# The defect formation energy and maximum shift of a host atom of point defects in crystals that contain selenium

The table below lists the defect formation energy and maximum shift of a host atom of 17 point defects in crystals that contain selenium, all of which I calculated with PET-MAD-S 1.6+D3(BJ) in UPET.

```
crystal    crystal structure                                                              defect  defect formation energy (eV)  max. shift of a host atom (Å)
Bi2Se3                  Pnma                                    F interstitial, cell of 41 atoms                         -2.80                           0.32
ZrSeS                   C2/m                                   Zr interstitial, cell of 37 atoms                         -2.60                           0.18
HfSnSe4                P-3m1                                    F interstitial, cell of 25 atoms                         -1.99                           0.57
Mo4Se3S5                  Pm                    Se-on-S antisite (site 1 of 5), cell of 24 atoms                          0.46                           0.04
Sb2TeSe2                R-3m                                        Sb vacancy, cell of 34 atoms                          1.04                           0.22
As2Se3                  C2/m                          Se vacancy (site 1 of 3), cell of 29 atoms                          1.33                           0.64
InSe                     R3m                   In-on-Se antisite (site 2 of 2), cell of 28 atoms                          1.70                           0.25
SiSnSe2S2                 C2  S vacancy, +3% biaxial strain in the (001) plane, cell of 29 atoms                          2.08                           0.62
K2Se            antifluorite                                   Cu interstitial, cell of 25 atoms                          2.27                           1.06
SnSeS                   P3m1                    S-on-Sn antisite (site 3 of 4), cell of 36 atoms                          2.43                           0.12
GaIn3Se4                P3m1                          In vacancy (site 1 of 3), cell of 31 atoms                          2.77                           1.35
Ga4Se3S                 P3m1                          Se vacancy (site 1 of 3), cell of 31 atoms                          3.32                           0.29
Ga7InSe7S               P3m1                          Se vacancy (site 1 of 7), cell of 47 atoms                          3.39                           0.32
ZnCdSeS                 P3m1                                        Cd vacancy, cell of 35 atoms                          3.92                           0.23
Al2SeS                 P-6m2                                         S vacancy, cell of 31 atoms                          4.39                           0.22
NaCuSe                P4/nmm                                   Xe interstitial, cell of 25 atoms                          5.69                           2.29
ScZrAgSe4               Imma                                        Sc vacancy, cell of 27 atoms                          7.30                           0.12
```

At the top of the range for defect formation energy is the Sc vacancy in ScZrAgSe4 with 7.30 eV, and at the bottom is the F interstitial in Bi2Se3 with -2.80 eV. Comparing the maximum shift of a host atom with the defect formation energy, I did not see a consistent pattern in these crystals.